**Computed electron affinity and band gap for films with (11-20) faces**

The table below lists the electron affinity and band gap of 6 films with (11-20) faces, calculated with PBE in ABINIT 10.8.3.

| crystal | crystal structure | film | electron affinity (eV) | band gap (eV) |
|---|---|---|---|---|
| Al5Sb2P3(11-20) | R3m | 8.2 Å | 4.2 | 0.891 |
| AlB2P3(11-20) | P3m1 | 6.8 Å | 4.7 | 0.692 |
| Al5AsP4(11-20) | R3m | 3.9 Å | 3.7 | 2.213 |
| Si2GeSn(11-20) | R3m | 4.1 Å, H-capped | 3.1 | 1.929 |
| AlP(11-20) | wurtzite | 11.7 Å | 3.9 | 1.882 |
| Cs3HBr2(11-20) | P-6m2 | 9.8 Å | 1.3 | 2.532 |

The electron affinity ranges from 1.3 eV for Cs3HBr2(11-20) up to 4.7 eV for AlB2P3(11-20). Compare the electron affinity and band gap columns: a larger electron affinity tends to go with a smaller band gap. Si2GeSn(11-20) and Al5AsP4(11-20) break the rule: Al5AsP4(11-20) has a larger electron affinity (3.7 eV against 3.1 eV) and still a larger band gap (2.213 eV against 1.929 eV).